### Minimum optical phonon frequency and volume per atom for a set of crystals that contain antimony

In this example we computed the minimum optical phonon frequency and volume per atom of 12 crystals that contain antimony. Every calculation used PET-OMAD-S and was run in UPET 0.3.1.

```json
[
  {"crystal": "Al2In2SbAs2N (Pmm2)", "min. optical phonon at Γ (cm⁻¹)": 46.98, "volume per atom (Å³)": 22.548},
  {"crystal": "Ga5Sb4P (R3m)", "min. optical phonon at Γ (cm⁻¹)": 32.00, "volume per atom (Å³)": 26.731},
  {"crystal": "Al4Ga4SbAs7 (Pm)", "min. optical phonon at Γ (cm⁻¹)": 44.86, "volume per atom (Å³)": 23.488},
  {"crystal": "AlIn2SbAs2 (Imm2)", "min. optical phonon at Γ (cm⁻¹)": 48.03, "volume per atom (Å³)": 28.390},
  {"crystal": "Li2PdSb (F-43m)", "min. optical phonon at Γ (cm⁻¹)": 135.39, "volume per atom (Å³)": 15.593},
  {"crystal": "Ag6SbPS6 (R3)", "min. optical phonon at Γ (cm⁻¹)": 19.40, "volume per atom (Å³)": 20.731},
  {"crystal": "Al4BiSbP2 (Pmm2)", "min. optical phonon at Γ (cm⁻¹)": 50.81, "volume per atom (Å³)": 24.936},
  {"crystal": "Li3Sb (P6_3/mmc)", "min. optical phonon at Γ (cm⁻¹)": 51.83, "volume per atom (Å³)": 19.232},
  {"crystal": "Al2Ga2SbAs3 (Pm)", "min. optical phonon at Γ (cm⁻¹)": 60.47, "volume per atom (Å³)": 24.179},
  {"crystal": "CaCd2Sb2 (P-3m1)", "min. optical phonon at Γ (cm⁻¹)": 44.16, "volume per atom (Å³)": 27.828},
  {"crystal": "SbF3 (Fm-3m)", "min. optical phonon at Γ (cm⁻¹)": -206.28, "volume per atom (Å³)": 10.994},
  {"crystal": "Sb2AsP (P-4m2)", "min. optical phonon at Γ (cm⁻¹)": -53.77, "volume per atom (Å³)": 28.416}
]
```

Looking down the volume per atom column, we found the largest value for Sb2AsP (28.416 Å³) and the smallest for SbF3 (10.994 Å³). Sorting the crystals by minimum optical phonon frequency did not put the volume per atom in any clear order.

Some frequencies in the table came out negative. By convention, these represented imaginary frequencies, which meant the structure could not remain stable as it was.